Here we present surface energy, density of states near the Fermi level, mean nearest-neighbour distance and work function for 10 films that contain carbon, all calculated with LDA in CP2K.

```
crystal         crystal structure    film  surface energy (J/m²)  DOS within 0.2 eV of the Fermi level (states/eV per atom)  mean nearest-neighbour distance (Å)  work function (eV)
SiC(10-10)              NiAs type   7.4 Å                    3.6                                                       0.42                                1.960               6.195
ZrTiMo2C4(010)               C2/m   4.6 Å                    3.5                                                       0.41                                2.065               4.315
Al2CS(11-20)                  R3m   5.1 Å                    1.1                                                       0.24                                1.886               3.658
RbC8(10-10)                P6/mmm  17.2 Å                    3.1                                                       0.43                                1.592               3.331
Ti2C(001)                   Fd-3m   8.6 Å                    2.4                                                       0.61                                2.052               3.956
LaC2(001)                  I4/mmm   9.8 Å                    1.1                                                       0.37                                1.696               4.388
Ti2CO(11-20)                 R-3m   9.0 Å                    3.1                                                       0.34                                2.037               3.435
SiGe2C(11-20)                P3m1   8.8 Å                    0.8                                                       0.10                                2.039               4.594
Si2Ge2SnC(100)               Imm2   5.4 Å                    0.9                                                       0.30                                2.141               4.865
ZrAlC2(110)                P4/mmm   4.6 Å                    1.4                                                       0.36                                2.125               4.437
```

The density of states near the Fermi level and the surface energy broadly rise together: where the density of states near the Fermi level is higher, the surface energy is mostly higher. An exception appears for Ti2C(001) and ZrTiMo2C4(010), where Ti2C(001) has the higher density of states near the Fermi level (0.61 states/eV per atom against 0.41 states/eV per atom) but a lower surface energy (2.4 J/m² against 3.5 J/m²). On average, the surface energy is 3.0 J/m² for the 3 crystals that contain titanium and 1.7 J/m² for the others.